## Crystals of space group Pmma and their calculated mean nearest-neighbour distance and formation energy

This table contains the mean nearest-neighbour distance and formation energy of 6 crystals of space group Pmma. All values were obtained from calculations with MACE-MPA-0 in MACE 0.3.16.

| crystal | mean nearest-neighbour distance (Å) | formation energy (eV/atom) |
|---|---|---|
| HfTiGe2 | 2.6944 | -0.4377 |
| Sr2ZrHfO6 | 2.1848 | -3.4767 |
| RbCaIBr2 | 3.0791 | -1.9625 |
| KCaIBr2 | 3.0386 | -1.9262 |
| CsCaIBr2 | 3.1263 | -2.0161 |
| InNi2Sb | 2.5970 | -0.1777 |

Within this table, the mean nearest-neighbour distance and the formation energy show no clear relation to each other. As one element is replaced by its heavier group neighbours (KCaIBr2 -1.9262 eV/atom, RbCaIBr2 -1.9625 eV/atom, CsCaIBr2 -2.0161 eV/atom), the formation energy declines steadily.